**Computed formation energy, density and mean nearest-neighbour distance for crystals that contain cobalt**

The 6 crystals that contain cobalt in the table below were treated with MACE-MPA-0+D3(BJ) in MACE, and their calculated formation energy, density and mean nearest-neighbour distance are listed.

```
crystal      structure  formation energy (eV/atom)  density (g/cm³)  mean nearest-neighbour distance (Å)
Co2SiGe           P2_1                     -0.5085            8.106                               2.3250
CoIrSi2           P2_1                     -0.7153           10.818                               2.3387
Cs2ScCoBr6       P-3m1                     -1.6995            4.412                               2.8694
Ti4Co4SbAs3      P-43m                     -0.7746            7.096                               2.4333
Ti4Co4Sb3As      P-43m                     -0.7185            7.507                               2.4773
CoSi             P2_13                     -0.7511            6.928                               2.2967
```

A higher density is, on the whole, accompanied by a higher formation energy. This tendency is not without exceptions. CoIrSi2 has a higher density than Co2SiGe (10.818 g/cm³ against 8.106 g/cm³), yet its formation energy is lower (-0.7153 eV/atom against -0.5085 eV/atom). Of the crystals in the table, 3 contain silicon. Their mean formation energy is -0.6583 eV/atom, whereas the remaining crystals average -1.0642 eV/atom. It should be borne in mind that some of these crystals are purely hypothetical, and calculations of this type do not reveal which of them can be made.